Listed below are 12 crystals that contain antimony together with their band gap and Young's modulus, as calculated with r2SCAN in VASP. The mean atomic mass is included for reference. It comes from the formula, not from the calculations.

| crystal | band gap (eV) | Young's modulus (GPa) | mean atomic mass (u) |
|---|---|---|---|
| In2BiSb (P-4m2) | 0.000 | 49 | 140 |
| In3AuSb2Te2 (P-4m2) | 0.000 | 49 | 130 |
| IrSbS (P2_13) | 1.696 | 241 | 115 |
| ScPdSb (half-Heusler) | 0.342 | 132 | 91 |
| Al6Sb5As (P-62m) | 0.000 | 58 | 70 |
| Al3GaSb2As2 (Cmm2) | 0.752 | 96 | 68 |
| BSb (zinc blende) | 0.865 | 212 | 66 |
| AlGaSbP (Pm) | 0.667 | 98 | 62 |
| LaSbO3 (R3m) | 3.951 | 41 | 62 |
| CsSbO3 (cubic perovskite) | 0.000 | 247 | 61 |
| CuSbN2 (I-42d) | 0.000 | 114 | 53 |
| ScSbO3 (R3m) | 3.886 | 96 | 43 |

In this set, no crystal exceeds CsSbO3 in Young's modulus (247 GPa), and none falls below LaSbO3 (41 GPa). In this table, the Young's modulus and the mean atomic mass show no clear relation to each other.

A word of caution is in order. Such calculations do not establish that all of these crystals can be made, and some exist only on paper.